**Mean nearest-neighbour distance, minimum direct gap, formation energy and effective electron mass across crystals of space group I-42m**

This covers 12 crystals of space group I-42m. The mean nearest-neighbour distance, minimum direct gap, formation energy and effective electron mass in the table were all obtained from PBEsol calculations in VASP 6.6.1.

```
crystal     mean nearest-neighbour distance (Å)  minimum direct gap (eV)  formation energy (eV/atom)  electron mass (mₑ)
CdAg2SiSe4                               2.4211                    0.323                       −0.31               0.059
MgZn3Te4                                 2.6494                    1.412                       −0.49               0.106
Be2AlCuS4                                2.1551                    2.335                       −0.94               0.420
Mg2GaAgS4                                2.3502                    2.074                       −0.97               0.211
BeCd3O4                                  1.8673                    0.378                       −1.41               0.104
Rb2KTaO8                                 1.8568                    3.327                       −1.51               1.444
Al2SnPbO6                                1.9973                    1.212                       −2.11               0.644
LiHf2SbO6                                2.1311                    1.789                       −2.65               0.478
NaHf2SbO6                                2.1427                    1.833                       −2.68               0.477
HfAl2PbO6                                1.9915                    3.328                       −2.69               1.003
KHf2SbO6                                 2.1623                    1.871                       −2.69               0.457
NaHf2BiO6                                2.1517                    2.404                       −2.74               0.463
```

Rb2KTaO8 has the largest effective electron mass in the table (1.444 mₑ), and CdAg2SiSe4 has the smallest effective electron mass (0.059 mₑ). Crystals with a larger effective electron mass mostly have a smaller mean nearest-neighbour distance, though not in every case. A case that breaks the pattern is NaHf2BiO6. Its effective electron mass is larger than that of BeCd3O4 (0.463 mₑ vs. 0.104 mₑ), and still its mean nearest-neighbour distance is larger, 2.1517 Å against 1.8673 Å for BeCd3O4.